## Crystals of space group P-3m1 that contain silver compared by lattice parameter a and band gap

We calculated the lattice parameter a and band gap of 7 crystals of space group P-3m1 that contain silver with PBEsol, using CP2K, and collected the results in the table below. PBEsol typically underestimates band gaps relative to measured values.

```json
[
  {"crystal": "CrAgS2", "a (Å)": 3.4994, "band gap (eV)": 0.346},
  {"crystal": "RbAgCl2", "a (Å)": 4.1600, "band gap (eV)": 2.158},
  {"crystal": "RbAgBr2", "a (Å)": 4.3484, "band gap (eV)": 1.792},
  {"crystal": "Ga3Ag2", "a (Å)": 4.3952, "band gap (eV)": 0.000},
  {"crystal": "RbAgI2", "a (Å)": 4.5840, "band gap (eV)": 1.854},
  {"crystal": "Ag3Bi2", "a (Å)": 4.6634, "band gap (eV)": 0.000},
  {"crystal": "BaMgAg2P2O8", "a (Å)": 5.3667, "band gap (eV)": 1.829}
]
```

In this table there is no clear relation between the lattice parameter a and the band gap. Going down the group in the series RbAgCl2 4.1600 Å, RbAgBr2 4.3484 Å, RbAgI2 4.5840 Å, the lattice parameter a increases at every step. Looking at the lattice parameter a, BaMgAg2P2O8 comes out on top with 5.3667 Å, and CrAgS2 comes last with 3.4994 Å. The lattice parameter a barely differs between RbAgBr2 (4.3484 Å) and Ga3Ag2 (4.3952 Å), yet the band gap is 1.792 eV for the first and 0.000 eV for the second.